Maximum zone-centre phonon frequency without LO shift, volume per atom, elastic constant C12 and elastic constant C44 of crystals of two elements

The table below holds the maximum zone-centre phonon frequency without LO shift, volume per atom, elastic constant C12 and elastic constant C44 for 10 crystals of two elements. All values are computed with PET-MAD-S 1.6 in UPET.

```
crystal	structure	max. phonon at Γ, no LO shift (cm⁻¹)	volume per atom (Å³)	C12 (GPa)	C44 (GPa)
In3Te4	Fd-3m	149	34.4	36	16
Ga3Te4	Fd-3m	177	29.0	43	25
GeTe	R3m	147	27.8	15	32
Si2Ge	P-3m1	490	21.0	49	45
Al2Sn	CdI2 type	295	19.9	54	5
Mg3P2	P-3m1	346	19.4	51	35
TaAl	P4/mmm	288	16.5	47	94
WMo	CsCl type	178	15.9	154	96
Rh7Sn	Fm-3m	246	14.3	176	147
IrSi	P2_13	332	13.3	171	90
```

I see a tendency for crystals with a larger volume per atom to have a lower elastic constant C12, with some exceptions. Against this tendency, the elastic constant C12 of Al2Sn (54 GPa) is higher than that of TaAl (47 GPa), although Al2Sn has a larger volume per atom (19.9 Å³ against 16.5 Å³). In this table Rh7Sn reaches the highest elastic constant C12, 176 GPa, while GeTe has the lowest elastic constant C12, 15 GPa. The 3 crystals that contain tellurium have a mean elastic constant C12 of 31 GPa, the others one of 100 GPa.